Minimum optical phonon frequency, elastic constant C12, Debye temperature and maximum zone-centre phonon frequency without LO shift of crystals that contain molybdenum

Calculations with EAM, run in LAMMPS, supplied the minimum optical phonon frequency, elastic constant C12, Debye temperature and maximum zone-centre phonon frequency without LO shift of the 11 crystals that contain molybdenum collected in the table below.

```
crystal,min. optical phonon at Γ (cm⁻¹),C12 (GPa),elastic Debye temperature (K),"max. phonon at Γ, no LO shift (cm⁻¹)"
Ti3Mo2 (R-3m),172.51,103,414.32,299.18
TiMo3 (P4/mmm),152.30,154,455.12,266.01
AgMo3 (Pm-3n),128.04,154,441.60,323.04
Ta2CoMo (Heusler),122.49,158,257.06,196.74
TaCo6Mo (P4/mmm),121.09,171,329.79,290.43
W5Mo3 (R32),108.34,189,378.69,315.90
AgPtMo6 (Pm-3),100.06,144,411.01,331.97
Ta2Mo3 (I4/mmm),91.35,173,352.68,211.86
Ta3Mo (P4/mmm),86.67,131,287.40,199.71
FePt2Mo (P4/mmm),69.65,128,243.53,213.71
Ta4WMo5 (P4/mmm),54.58,177,344.07,227.55
```

There is a general trend linking the two properties. Crystals whose Debye temperature is higher mostly have a maximum zone-centre phonon frequency without LO shift that is higher too. The comparison between TiMo3 and W5Mo3 breaks the pattern. The Debye temperature is 455.12 K for TiMo3 and 378.69 K for W5Mo3, but the maximum zone-centre phonon frequency without LO shift of TiMo3, 266.01 cm⁻¹, is lower than the 315.90 cm⁻¹ found for W5Mo3. Averaged over the 5 crystals that contain tantalum, the maximum zone-centre phonon frequency without LO shift comes to 225.26 cm⁻¹. The remaining crystals average 291.63 cm⁻¹. Of all the crystals listed, AgPtMo6 has the highest maximum zone-centre phonon frequency without LO shift, namely 331.97 cm⁻¹, and Ta2CoMo the lowest, namely 196.74 cm⁻¹.